## Crystals that contain niobium and their density and mean nearest-neighbour distance

The table lists the density and mean nearest-neighbour distance of 15 crystals that contain niobium, calculated with r2SCAN in GPAW. The mean atomic mass listed in the table is obtained from the formula and does not depend on the calculations.

| crystal | structure | density (g/cm³) | mean atomic mass (u) | mean nearest-neighbour distance (Å) |
|---|---|---|---|---|
| Ca2NbO4 | I4/mmm | 4.18 | 33.87 | 2.0613 |
| Sr2NbPbO6 | P4/mmm | 6.46 | 57.13 | 2.2081 |
| LuNbO4 | I4_1/amd | 6.59 | 55.31 | 1.8957 |
| NbN | wurtzite | 6.81 | 53.46 | 1.9653 |
| NbO | Pm-3m | 7.26 | 54.45 | 2.1060 |
| Nb3C2 | P6_3/mmc | 7.50 | 60.55 | 2.1720 |
| NbV | Cmmm | 7.54 | 71.92 | 2.6653 |
| TiNbMoN3 | Amm2 | 7.59 | 46.46 | 2.1691 |
| Nb6AlGa | Pm-3 | 7.86 | 81.77 | 2.6314 |
| TaNbMo2P4 | Pmm2 | 8.06 | 73.71 | 2.4876 |
| Nb2CN | P-3m1 | 8.07 | 52.96 | 2.1961 |
| NbN | NiAs type | 8.36 | 53.46 | 2.2074 |
| Nb6CoRh | Pm-3 | 8.97 | 89.91 | 2.6136 |
| TaNbWMoN4 | Pmm2 | 12.10 | 76.21 | 2.1888 |
| NbW | CsCl type | 13.62 | 138.37 | 2.7982 |

Mean atomic mass and mean nearest-neighbour distance are positively correlated in this set: crystals whose mean atomic mass is higher mostly have a larger mean nearest-neighbour distance. One exception concerns LuNbO4 and TiNbMoN3. The mean atomic mass is higher for LuNbO4 (55.31 u) than for TiNbMoN3 (46.46 u), whereas the mean nearest-neighbour distance is smaller for LuNbO4 (1.8957 Å) than for TiNbMoN3 (2.1691 Å). The mean nearest-neighbour distance ranges from 1.8957 Å for LuNbO4 to 2.7982 Å for NbW. These calculations say nothing about whether all of the crystals can be made, and some exist only on paper.